### Calculated density and mean nearest-neighbour distance for crystals that contain oxygen

Using SevenNet 0.13.0 with SevenNet-l3i5, we calculated the density and mean nearest-neighbour distance of 7 crystals that contain oxygen. The table summarises these values. The mean atomic mass follows from the formula and does not depend on the calculations.

| crystal | structure | density (g/cm³) | mean nearest-neighbour distance (Å) | mean atomic mass (u) |
|---|---|---|---|---|
| V2O5 | Cm | 3.39 | 1.7621 | 26 |
| WSeO6 | R-3 | 6.53 | 1.8241 | 45 |
| Sr2CdSi2O7 | P-42_1m | 4.10 | 1.8393 | 38 |
| Ce2AlRuO6 | P4/mmm | 7.18 | 2.0626 | 50 |
| TiMnHg2O6 | P4/mmm | 8.47 | 2.0877 | 60 |
| SrHf2PbO6 | P-6m2 | 7.84 | 2.2483 | 75 |
| CaCdO2 | P4/nmm | 5.51 | 2.3706 | 46 |

- Crystals with a larger mean nearest-neighbour distance mostly have a higher mean atomic mass as well, although this is a tendency rather than a strict rule.
- Not every pair follows this. Although CaCdO2 has a larger mean nearest-neighbour distance than TiMnHg2O6 (2.3706 Å against 2.0877 Å), its mean atomic mass is lower (46 u against 60 u).
- For the mean nearest-neighbour distance, the two extremes are CaCdO2, at 2.3706 Å, and V2O5, at 1.7621 Å.